# Surface energy and mean nearest-neighbour distance for films with (010) faces

Calculated values of surface energy and mean nearest-neighbour distance are given below for 10 films with (010) faces. All calculations used MACE-MPA-0 and were run in MACE.

| crystal | crystal structure | film | surface energy (J/m²) | mean nearest-neighbour distance (Å) |
|---|---|---|---|---|
| CoNiGe2(010) | Pmc2_1 | 17.9 Å | 1.8 | 2.3465 |
| NiSb2(010) | Pnnm | 9.6 Å | 0.6 | 2.5275 |
| HfTiSiGe(010) | Pm | 16.5 Å | 1.7 | 2.5558 |
| GeSn2Pb3(010) | Imm2 | 20.9 Å | 0.4 | 2.8159 |
| AlGaInAs3(010) | Imm2 | 10.4 Å | 0.5 | 2.5018 |
| NbW4(010) | Fmmm | 9.0 Å | 3.1 | 2.7252 |
| Ga(010) | Cmce | 15.3 Å | 0.6 | 2.5828 |
| PdRuGe2(010) | Pmn2_1 | 5.8 Å | 1.5 | 2.4998 |
| NbW(010) | Cmme | 4.6 Å | 2.5 | 2.6479 |
| TiSi2(010) | Fddd | 10.3 Å | 2.0 | 2.5349 |

The surface energy shows no clear dependence on the mean nearest-neighbour distance in these results. NiSb2(010) and TiSi2(010) have nearly the same mean nearest-neighbour distance (2.5275 Å and 2.5349 Å) but clearly different surface energies (0.6 J/m² and 2.0 J/m²).